For 6 tellurium vacancies in crystals that contain sulfur, the gap between filled and empty levels, outward shift of the neighbours and maximum shift of a host atom were calculated with r2SCAN+rVV10, using VASP 6.6.1, and are given below.

| crystal | crystal structure | defect | gap between filled and empty levels (eV) | mean outward shift of neighbours (Å) | max. shift of a host atom (Å) |
|---|---|---|---|---|---|
| Mo2TeSe2S | P3m1 | Te vacancy, cell of 23 atoms | 0.515 | -0.08 | 0.1 |
| MgSnTeS | R3m | Te vacancy, cell of 27 atoms | 0.372 | -0.08 | 0.4 |
| Mo2TeS3 | P3m1 | Te vacancy, cell of 23 atoms | 0.226 | -0.07 | 0.1 |
| Mo4Te3Se3S2 | P3m1 | Te vacancy (site 2 of 3), cell of 35 atoms | 0.080 | -0.07 | 0.1 |
| GeSnTeS | R3m | Te vacancy, cell of 27 atoms | 0.000 | -0.04 | 0.7 |
| ZrPtTeS3 | P3m1 | Te vacancy, cell of 23 atoms | 0.064 | 0.01 | 0.1 |

The gap between filled and empty levels ranged from 0.000 eV for the Te vacancy in GeSnTeS to 0.515 eV for the Te vacancy in Mo2TeSe2S. Crystals with a larger gap between filled and empty levels mostly had a smaller outward shift of the neighbours. The tendency did not hold for the Te vacancy in ZrPtTeS3 and the Te vacancy in GeSnTeS. The Te vacancy in ZrPtTeS3 had a gap between filled and empty levels of 0.064 eV and an outward shift of the neighbours of 0.01 Å, while the Te vacancy in GeSnTeS had 0.000 eV and -0.04 Å, so the larger gap between filled and empty levels came with the larger outward shift of the neighbours.